The table below lists the calculated elastic constant C13, maximum zone-centre phonon frequency without LO shift and elastic constant C44 of 6 crystals of space group R-3m that contain bromine. All values were obtained with PET-MAD-S 1.6+D3(BJ) in UPET 0.3.1.

| crystal | C13 (GPa) | max. phonon at Γ, no LO shift (cm⁻¹) | C44 (GPa) |
|---|---|---|---|
| Li5Br2Cl3 | 18 | 393.9 | 22.4 |
| LiAsBr4 | 31 | 266.3 | 20.2 |
| LiSbBr4 | 29 | 241.4 | 16.0 |
| LiBiBr4 | 29 | 227.9 | 14.7 |
| CdPtBr6 | 8 | 224.1 | 1.4 |
| LiLaBr4 | 22 | 173.0 | 10.8 |

- Of all entries, LiLaBr4 shows the lowest maximum zone-centre phonon frequency without LO shift, 173.0 cm⁻¹, and Li5Br2Cl3 the highest, 393.9 cm⁻¹.
- When the crystals are compared pairwise, the one with the higher maximum zone-centre phonon frequency without LO shift mostly has the higher elastic constant C44 too.
- An exception is found in CdPtBr6 and LiLaBr4. The maximum zone-centre phonon frequency without LO shift is 224.1 cm⁻¹ for CdPtBr6 and 173.0 cm⁻¹ for LiLaBr4, so CdPtBr6 has the higher maximum zone-centre phonon frequency without LO shift, while its elastic constant C44, 1.4 GPa, is lower than that of LiLaBr4, 10.8 GPa.
- The maximum zone-centre phonon frequency without LO shift is almost equal for LiBiBr4 (227.9 cm⁻¹) and CdPtBr6 (224.1 cm⁻¹), whereas the elastic constant C44 is 14.7 GPa for the former and 1.4 GPa for the latter.